Calculated maximum shift of a host atom and outward shift of the neighbours of tin vacancies

For each of 12 tin vacancies, the table gives the maximum shift of a host atom and outward shift of the neighbours as calculated with LDA in CP2K.

| crystal | crystal structure | defect | max. shift of a host atom (Å) | mean outward shift of neighbours (Å) |
|---|---|---|---|---|
| Sn3Se2S | P-3m1 | Sn vacancy (next to 6 Se), cell of 23 atoms | 0.109 | 0.02 |
| Sn2I3Br | P3m1 | Sn vacancy (next to 6 I), cell of 23 atoms | 0.164 | -0.11 |
| SnSeS | R3m | Sn vacancy (site 2 of 2), cell of 23 atoms | 0.173 | -0.02 |
| Cu2ZnSnS4 | I-42m | Sn vacancy, cell of 31 atoms | 0.195 | -0.19 |
| SnO | – | Sn vacancy, sheet, cell of 35 atoms | 0.297 | 0.29 |
| GeSn2Te2Se | P3m1 | Sn vacancy (next to 6 Te), cell of 23 atoms | 0.352 | -0.07 |
| Si2GeSn | Pmm2 | Sn vacancy, +1.5% biaxial strain in the (001) plane, cell of 31 atoms | 0.490 | -0.36 |
| Ag4SnBi | F-43m | Sn vacancy, cell of 23 atoms | 0.550 | -0.04 |
| Si5Sn | Fmm2 | Sn vacancy (site 1 of 2), cell of 35 atoms | 0.641 | -0.36 |
| SnSe2 | CdI2 type | Sn vacancy, cell of 26 atoms | 0.939 | -0.10 |
| ZrSnSe2S2 | P3m1 | Sn vacancy, cell of 23 atoms | 1.068 | -0.05 |
| SnS2 | P6_3mc | Sn vacancy, cell of 23 atoms | 1.070 | -0.02 |

The values of maximum shift of a host atom span the interval between the Sn vacancy in Sn3Se2S, with 0.109 Å, and the Sn vacancy in SnS2, with 1.070 Å. In this table the maximum shift of a host atom and the outward shift of the neighbours show no clear relation.